For each of 8 films that contain carbon, the density of states near the Fermi level and work function were calculated with MS2, using GPAW, and are entered in the table. Structures were relaxed beforehand with PBE.

| crystal | crystal structure | film | DOS within 0.2 eV of the Fermi level (states/eV per atom) | work function (eV) |
|---|---|---|---|---|
| Ta2NbC3(010) | Immm | 9.0 Å | 0.323 | 3.534 |
| ZrNbC2(001) | – | 9 Å, Nb at the surface | 0.196 | 3.904 |
| NbC(001) | – | 11 Å, Nb at the surface | 0.352 | 3.605 |
| ZrTaCN(11-20) | R3m | 4.8 Å | 0.470 | 3.638 |
| ZrC(001) | – | 9 Å, Zr at the surface | 0.137 | 3.925 |
| Hf2TiCN2(10-10) | P-3m1 | 11.0 Å | 0.320 | 3.723 |
| Ta2Nb3C5(001) | – | 11 Å, Ta at the surface | 0.378 | 3.693 |
| ZrHfC2(001) | – | 9 Å, Hf at the surface | 0.139 | 4.125 |

Range of work function: from 3.534 eV for Ta2NbC3(010) up to 4.125 eV for ZrHfC2(001). There is a general tendency here for a larger work function to go with a lower density of states near the Fermi level. Against the trend, ZrTaCN(11-20) has a density of states near the Fermi level of 0.470 states/eV per atom, higher than the 0.323 states/eV per atom of Ta2NbC3(010), even though its work function of 3.638 eV is larger than the 3.534 eV of Ta2NbC3(010). Split by whether they contain zirconium: 4 crystals do, with a mean work function of 3.898 eV, and the rest average 3.639 eV.